For this screening we calculated the defect formation energy and gap between filled and empty levels of 7 point defects in crystals that contain oxygen using PBEsol+D3 as implemented in SIESTA, and the results are collected in the table.

```
crystal,crystal structure,defect,defect formation energy (eV),gap between filled and empty levels (eV)
SrSb2O6,P-31m,"Sb interstitial, cell of 28 atoms",3.084,0.00
CdO,rock salt,"O vacancy, cell of 31 atoms",3.080,0.35
In2O3,R3m,"O vacancy (site 2 of 3), cell of 34 atoms",3.296,0.77
Al2CuAuO4,P-6m2,"O vacancy (next to 3 Al and 1 Cu), cell of 31 atoms",5.862,1.34
Cs2HgO2,I4/mmm,"O vacancy, −2% biaxial strain in the (001) plane, cell of 24 atoms",2.463,1.59
Al4SiO8,C2/m,"O interstitial, cell of 27 atoms",1.591,3.97
NaHO,Pbcm,"O vacancy, cell of 23 atoms",4.023,4.00
```

- The largest gap between filled and empty levels belongs to the O vacancy in NaHO and the smallest gap between filled and empty levels to the Sb interstitial in SrSb2O6, with 4.00 eV and 0.00 eV respectively.
- Sorting by gap between filled and empty levels leaves the defect formation energy without a clear pattern.
- The gap between filled and empty levels hardly separates the O interstitial in Al4SiO8 from the O vacancy in NaHO (3.97 eV against 4.00 eV), while the defect formation energy does, at 1.591 eV and 4.023 eV.

All defects here are neutral. Their energies are for atoms exchanged with the pure elements.